Below are the volume per atom, formation energy, band gap and bulk modulus of 9 crystals of space group P3m1 that contain sulfur. All values were calculated with r2SCAN using the unnamed plane-wave code. Calculations of this kind do not show whether all of these crystals can be made, and some of them exist only on paper.

```
crystal,volume per atom (Å³),formation energy (eV/atom),band gap (eV),bulk modulus (GPa)
MgZn5Te5S,27.8,-0.658,1.07,49.36
Zn4SeS3,20.4,-0.950,2.17,74.39
AlAgS2,18.3,-0.860,2.32,84.78
Hg6Se5S,29.0,-0.242,0.00,50.81
MgZn2S3,20.6,-1.206,2.90,71.11
Ca2CdHgS4,28.3,-1.316,1.21,47.99
MgZnS2,21.1,-1.315,3.05,67.61
MgCd5Se3S3,26.6,-0.911,1.23,55.27
Zn5HgTe5S,28.1,-0.509,0.27,49.87
```

- As a rule, a larger volume per atom goes with a smaller band gap in this table, though not in every case.
- Compared with Zn4SeS3, MgZnS2 has the larger volume per atom (21.1 Å³ against 20.4 Å³), yet its band gap, at 3.05 eV against 2.17 eV, is larger.
- Averaged over the 3 crystals that contain mercury, the band gap is 0.49 eV. For the rest it is 2.12 eV.
- With 3.05 eV, MgZnS2 has the largest band gap listed, while Hg6Se5S has the smallest at 0.00 eV.